Table of change in volume per atom, maximum atomic spin moment and maximum gap near the Fermi level for point defects in crystals that contain sulfur

Calculated change in volume per atom, maximum atomic spin moment and maximum gap near the Fermi level are given for 7 point defects in crystals that contain sulfur. The calculations used r2SCAN+D3(BJ) and were run in the unnamed plane-wave code.

\begin{tabular}{lrrrrr}
\hline
crystal & crystal structure & defect & change in volume (\%) & max. spin moment of an atom (μB) & max. gap near the Fermi level (eV) \\
\hline
CdS & wurtzite & Cu-doped, cell of 36 atoms & -1.971 & 0.37 & 1.3 \\
Al4Se3S & P3m1 & Zn-doped, cell of 32 atoms & -0.708 & 0.07 & 1.1 \\
SiS2 & P2\_1/c & Ga-doped, cell of 36 atoms & 0.024 & 0.12 & 3.2 \\
Ga2TeS2 & I4\_1md & Bi-doped, cell of 40 atoms & 0.153 & 0.36 & 1.1 \\
ZnS & P6\_3mc & Ir-doped, cell of 48 atoms & 0.175 & 1.52 & 0.6 \\
ZnCu2SiS4 & Pmn2\_1 & In-doped, cell of 32 atoms & 2.640 & 0.25 & 0.6 \\
La3SO3 & R-3 & Sb-doped, cell of 28 atoms & 3.432 & 0.02 & 0.5 \\
\hline
\end{tabular}

Sb-doped La3SO3 has the largest change in volume per atom in this set (3.432 %). The smallest value is that of Cu-doped CdS (−1.971 %). Crystals with a larger maximum gap near the Fermi level tend to have a smaller change in volume per atom, though not in every case. The tendency does not hold for Ga-doped SiS2 compared with Cu-doped CdS. With a larger maximum gap near the Fermi level (3.2 eV, against 1.3 eV for Cu-doped CdS), Ga-doped SiS2 has a larger change in volume per atom, 0.024 % against −1.971 %.